A table of effective electron mass and band gap for crystals of space group Cm that contain antimony

Here we look at 7 crystals of space group Cm that contain antimony. Their effective electron mass and band gap, given in the table, come from calculations with PBEsol carried out in VASP. With PBEsol, calculated band gaps usually come out smaller than the measured values. Calculations of this kind do not show whether all of these crystals can actually be made, and some of them exist only on paper.

```
crystal         electron mass (mₑ)  band gap (eV)
Al3GaSb3P                     0.09          0.371
Al4In4SbAs3P4                 0.08          0.530
Al5In3Sb8                     0.05          0.700
Al5InSbAs3P2                  0.32          0.738
Al5GaSb6                      0.10          0.805
Mg2ZnAl3Sb3Te3                0.10          1.395
NbAl2SbO8                     0.60          2.876
```

The band gap is largest for NbAl2SbO8, at 2.876 eV, and smallest for Al3GaSb3P, at 0.371 eV. Broadly speaking, the crystals with a larger band gap are also those with a larger effective electron mass, though the link is a tendency rather than a rule. A case that runs against it is Al5In3Sb8, whose band gap of 0.700 eV exceeds the 0.371 eV of Al3GaSb3P, while its effective electron mass of 0.05 mₑ is smaller than the value for Al3GaSb3P, 0.09 mₑ.